Listed in the table are the band gap and electron affinity of 11 films with (11-20) faces, computed with PBEsol using the GPAW 26.7.0 code.

```
crystal          crystal structure             film  band gap (eV)  electron affinity (eV)
MgSnN2(11-20)                 P3m1            5.1 Å           0.33                     4.9
InCuO2(11-20)                 R-3m            5.0 Å           0.40                     4.3
GeS(11-20)                     R3m           16.9 Å           0.56                     4.1
GeSe(11-20)                    R3m            7.8 Å           0.65                     4.2
LiSbTe2(11-20)                R-3m            4.3 Å           1.08                     3.5
AlInP2(11-20)                 P3m1            6.0 Å           1.10                     4.5
AlAs(11-20)               wurtzite            8.0 Å           1.62                     3.9
CaCdAsBr(11-20)              P-6m2            7.2 Å           1.63                     2.8
Al2SbAs(11-20)                P3m1            4.2 Å           1.66                     3.8
AlP(11-20)                wurtzite            9.7 Å           1.80                     4.0
SiGe2(11-20)                  P3m1  4.0 Å, H-capped           2.06                     2.9
```

At one end of the range is SiGe2(11-20), whose band gap is largest in the table at 2.06 eV, and at the other end is MgSnN2(11-20), whose band gap is smallest, at 0.33 eV. A larger electron affinity and a smaller band gap tend to go together in these crystals, even if not every crystal fits the pattern. AlInP2(11-20) and GeS(11-20) are an example that does not fit. Although the electron affinity of AlInP2(11-20) is larger (4.5 eV, versus 4.1 eV for GeS(11-20)), its band gap is larger (1.10 eV, versus 0.56 eV). It helps to split the table in two. Of the crystals, 3 contain arsenic, and their mean band gap is 1.64 eV, whereas the other crystals have a mean of 1.00 eV.